Density, mean nearest-neighbour distance and formation energy of crystals of space group P4/nmm

Below are density, mean nearest-neighbour distance and formation energy of 8 crystals of space group P4/nmm. The values come from PET-OMat-S calculations run in UPET. Mean atomic mass is not a calculated result. It follows from the formula.

| crystal | density (g/cm³) | mean nearest-neighbour distance (Å) | mean atomic mass (u) | formation energy (eV/atom) |
|---|---|---|---|---|
| NiRuSi4 | 5.27 | 2.392 | 45.35 | -0.342 |
| SrZn2As2 | 5.58 | 2.730 | 73.64 | -0.489 |
| LaAlGe | 5.67 | 2.892 | 79.51 | -0.504 |
| Ag2IBr | 6.47 | 2.876 | 105.64 | -0.356 |
| LaSbTe | 6.84 | 3.212 | 129.42 | -1.288 |
| HfTiGe | 8.96 | 2.654 | 99.66 | -0.397 |
| Au2Sb | 13.41 | 2.850 | 171.90 | -0.001 |
| Pt6SbAs | 16.95 | 2.756 | 170.90 | -0.108 |

As a rule, the density is higher in crystals whose mean atomic mass is higher. An exception: Ag2IBr has a higher mean atomic mass than HfTiGe (105.64 u, 99.66 u), while its density of 6.47 g/cm³ is lower than the 8.96 g/cm³ of HfTiGe. The lower density of Ag2IBr comes from more room per atom, not lighter atoms. Volume per atom is 27.1 Å³ for Ag2IBr and 18.5 Å³ for HfTiGe. Since density is mean atomic mass divided by volume per atom, this outweighs the heavier atoms of Ag2IBr.